For 19 vanadium vacancies, the density of states near the Fermi level and defect formation energy were calculated in VASP with r2SCAN, and the table collects the results.

```
crystal	crystal structure	defect	DOS within 0.4 eV of the Fermi level (states/eV per atom)	defect formation energy (eV)
VTlAgF6	F-43m	V vacancy, cell of 35 atoms	0.67	9.04
TiVC2	R-3m	V vacancy, cell of 27 atoms	0.31	6.43
TaVN2	P-6	V vacancy (site 2 of 3), cell of 35 atoms	0.27	5.15
Ta3V3B4	P2/m	V vacancy (6-fold site), cell of 29 atoms	0.43	5.12
TaVC2	P4/mmm	V vacancy, cell of 31 atoms	0.42	3.86
V2AlC	P6_3/mmc	V vacancy, cell of 31 atoms	0.53	3.83
V4W3	I4/mmm	V vacancy (site 2 of 2), cell of 34 atoms	1.01	3.51
VAlCo2	Heusler	V vacancy, cell of 31 atoms	0.48	3.45
Ta2VC3	I4/mmm	V vacancy, cell of 29 atoms	0.27	3.24
Ti3V2Si3	P6_3/mcm	V vacancy, cell of 31 atoms	0.62	2.95
TiVSi2Ge2	F222	V vacancy, cell of 35 atoms	0.38	2.82
V15Ru	Pm-3m	V vacancy (site 4 of 4), cell of 31 atoms	1.33	2.68
VSi2	P6_422	V vacancy, cell of 26 atoms	0.40	2.06
ZrVP	Pnma	V vacancy, cell of 23 atoms	0.48	1.95
ZrHfV4	F-43m	V vacancy, cell of 23 atoms	1.71	1.95
VCoNiSi3	R3m	V vacancy (4-fold site), cell of 35 atoms	0.31	1.80
Ta2VB6	R-3m	V vacancy, cell of 35 atoms	0.32	0.74
V5P3N	P6_3/mcm	V vacancy (8-fold site), cell of 35 atoms	0.75	0.52
VB2	P6/mmm	V vacancy, cell of 23 atoms	0.31	0.23
```

We saw no clear link between the defect formation energy and the density of states near the Fermi level of these crystals. Energies were computed for neutral defects, with the pure elements as the reference for exchanged atoms.